We report the lattice parameter a, density and bulk modulus of 7 crystals of space group Pm-3m that contain nitrogen, calculated at the r2SCAN level with the unnamed code.

| crystal | a (Å) | density (g/cm³) | bulk modulus (GPa) |
|---|---|---|---|
| Ti3NbN4 | 4.2848 | 6.2 | 305 |
| ZrIn3N4 | 4.6833 | 7.9 | 185 |
| Zr3InN4 | 4.6245 | 7.5 | 224 |
| Zr4C3N | 4.6799 | 6.7 | 240 |
| Ti3InN4 | 4.3593 | 6.3 | 259 |
| Ca3GeN | 4.7914 | 3.1 | 61 |
| Hf3InN4 | 4.5800 | 12.2 | 237 |

In general, lattice parameter a falls as bulk modulus rises in this set. This does not hold for Zr4C3N and Zr3InN4: Zr4C3N has the higher bulk modulus (240 GPa against 224 GPa), but its lattice parameter a is larger (4.6799 Å against 4.6245 Å).

With 4.7914 Å, the lattice parameter a of Ca3GeN is the largest in the set. At the other end, Ti3NbN4 has 4.2848 Å. Down the group in the series Ti3InN4 4.3593 Å, Zr3InN4 4.6245 Å, Hf3InN4 4.5800 Å, lattice parameter a does not change in one direction throughout.